# Mean nearest-neighbour distance and band gap in crystals that contain aluminium

Below are mean nearest-neighbour distance and band gap for 14 crystals that contain aluminium. The values come from LAK calculations run in VASP 6.6.1.

| crystal | structure | mean nearest-neighbour distance (Å) | band gap (eV) |
|---|---|---|---|
| TiAl2Ni | P4/mmm | 2.58 | 0.0 |
| LaAlO3 | Imma | 2.04 | 4.3 |
| La2ScAlO6 | R-3 | 2.05 | 5.0 |
| Al3Pt | P2/m | 2.56 | 0.0 |
| AlAgPt2W12 | P2/m | 2.56 | 0.0 |
| AlAuSe2 | P-3m1 | 2.69 | 0.3 |
| Al4Ru3Os | Im-3m | 2.61 | 0.0 |
| LaLuAl2O6 | Imm2 | 1.99 | 5.1 |
| Al2GaAs3 | I-4m2 | 2.48 | 2.0 |
| LaLuAl2O6 | R32 | 1.99 | 5.6 |
| Al3GaSb4 | P-43m | 2.71 | 0.8 |
| Al2Au | antifluorite | 2.61 | 0.0 |
| HfAlAu | half-Heusler | 2.72 | 0.9 |
| AlHO2 | Pa-3 | 1.38 | 6.7 |

Crystals with a larger band gap mostly have a smaller mean nearest-neighbour distance. HfAlAu and TiAl2Ni go against this. HfAlAu has the larger band gap (0.9 eV against 0.0 eV), yet its mean nearest-neighbour distance is larger: 2.72 Å against 2.58 Å. HfAlAu has the largest mean nearest-neighbour distance in the table, 2.72 Å. AlHO2 has the smallest, 1.38 Å.